## On the maximum zone-centre phonon frequency without LO shift and density of crystals of space group P4/mmm

Collected below are the maximum zone-centre phonon frequency without LO shift and density of 10 crystals of space group P4/mmm, obtained from PBEsol calculations carried out with VASP.

```
crystal    max. phonon at Γ, no LO shift (cm⁻¹)  density (g/cm³)
MgAl                                     280.94             2.25
MgCrO2                                   677.97             4.49
HfTiSn2O6                                767.53             7.23
Mg2AgPt                                  293.15             8.82
CoCuMo2                                  247.73            10.06
ZrHfCN                                   552.92            10.21
NbAg2Rh                                  221.47            10.65
TiCu2Au                                  228.10            11.00
NiAu2Sn                                  160.86            14.46
NiPt2W                                   179.65            18.71
```

A higher maximum zone-centre phonon frequency without LO shift generally goes along with a lower density in this table. A comparison of HfTiSn2O6 with MgAl runs the other way. With 767.53 cm⁻¹ against 280.94 cm⁻¹, the maximum zone-centre phonon frequency without LO shift of HfTiSn2O6 is higher, while its density, 7.23 g/cm³ against 2.25 g/cm³, is higher. Taken together, the 3 crystals that contain magnesium reach a mean density of 5.19 g/cm³. For the remaining crystals the mean is 11.76 g/cm³. Of the crystals listed, NiPt2W has the highest density, at 18.71 g/cm³, and MgAl the lowest, at 2.25 g/cm³.